Computed surface energy, density of states near the Fermi level, band gap and work function: films with (010) faces

r2SCAN calculations in VASP 6.6.1 give the surface energy, density of states near the Fermi level, band gap and work function shown below for 9 films with (010) faces.

```json
[
  {"crystal": "Ag3O4(010)", "crystal structure": "P2_1/c", "film": "4.6 Å", "surface energy (J/m²)": 1.1, "DOS within 0.2 eV of the Fermi level (states/eV per atom)": 0.730, "band gap (eV)": 0.000, "work function (eV)": 6.5},
  {"crystal": "NiPdSi2(010)", "crystal structure": "Pmn2_1", "film": "5.4 Å", "surface energy (J/m²)": 1.8, "DOS within 0.2 eV of the Fermi level (states/eV per atom)": 0.644, "band gap (eV)": 0.000, "work function (eV)": 5.0},
  {"crystal": "CoPtSi2(010)", "crystal structure": "Pmc2_1", "film": "17.7 Å", "surface energy (J/m²)": 2.2, "DOS within 0.2 eV of the Fermi level (states/eV per atom)": 0.269, "band gap (eV)": 0.000, "work function (eV)": 4.7},
  {"crystal": "TiNbAl6(010)", "crystal structure": "C2/m", "film": "7.6 Å", "surface energy (J/m²)": 2.1, "DOS within 0.2 eV of the Fermi level (states/eV per atom)": 0.563, "band gap (eV)": 0.000, "work function (eV)": 4.4},
  {"crystal": "Lu2AlGaB8(010)", "crystal structure": "Amm2", "film": "4.6 Å", "surface energy (J/m²)": 2.7, "DOS within 0.2 eV of the Fermi level (states/eV per atom)": 0.366, "band gap (eV)": 0.000, "work function (eV)": 4.1},
  {"crystal": "Ta3WMo2(010)", "crystal structure": "Amm2", "film": "9.6 Å", "surface energy (J/m²)": 3.5, "DOS within 0.2 eV of the Fermi level (states/eV per atom)": 0.946, "band gap (eV)": 0.000, "work function (eV)": 3.9},
  {"crystal": "Ca2GeSn(010)", "crystal structure": "Amm2", "film": "7.0 Å", "surface energy (J/m²)": 0.9, "DOS within 0.2 eV of the Fermi level (states/eV per atom)": 0.517, "band gap (eV)": 0.000, "work function (eV)": 3.5},
  {"crystal": "HfTiCrN3(010)", "crystal structure": "Imm2", "film": "6.5 Å", "surface energy (J/m²)": 1.4, "DOS within 0.2 eV of the Fermi level (states/eV per atom)": 0.267, "band gap (eV)": 0.000, "work function (eV)": 2.9},
  {"crystal": "Zr2Hf3N5(010)", "crystal structure": "Immm", "film": "6.8 Å", "surface energy (J/m²)": 1.6, "DOS within 0.2 eV of the Fermi level (states/eV per atom)": 0.406, "band gap (eV)": 0.000, "work function (eV)": 2.1}
]
```

Of all entries, Ta3WMo2(010) has the highest surface energy, at 3.5 J/m², and Ca2GeSn(010) the lowest, at 0.9 J/m². Here the work function and the surface energy are not clearly related.